### Computed ionisation energy, electron affinity and band gap for a set of films with (110) faces

For 6 films with (110) faces, the ionisation energy, electron affinity and band gap were calculated with vdW-DF-C09 using SIESTA. The results are given in the table below.

| crystal | crystal structure | film | ionisation energy (eV) | electron affinity (eV) | band gap (eV) |
|---|---|---|---|---|---|
| MgZnO2(110) | P4/mmm | 6.4 Å | 4.556 | 3.2 | 1.4 |
| InSb(110) | zinc blende | 9.2 Å | 4.499 | 3.8 | 0.7 |
| GaAgSe2(110) | I-42d | 4.2 Å | 6.098 | 3.9 | 2.2 |
| CdTe(110) | zinc blende | 9.3 Å | 5.258 | 3.7 | 1.5 |
| KH(110) | rock salt | 11.9 Å | 3.100 | 0.4 | 2.7 |
| GaAs(110) | zinc blende | 8.0 Å | 4.920 | 3.8 | 1.1 |

When the crystals were compared pairwise, the one with the larger electron affinity usually also had the higher ionisation energy. The trend was broken by InSb(110) and CdTe(110): although the electron affinity was larger for InSb(110) (3.8 eV) than for CdTe(110) (3.7 eV), the ionisation energy of InSb(110) was lower, at 4.499 eV against 5.258 eV. Of the crystals in the table, GaAgSe2(110) had the largest electron affinity (3.9 eV) and KH(110) the smallest electron affinity (0.4 eV).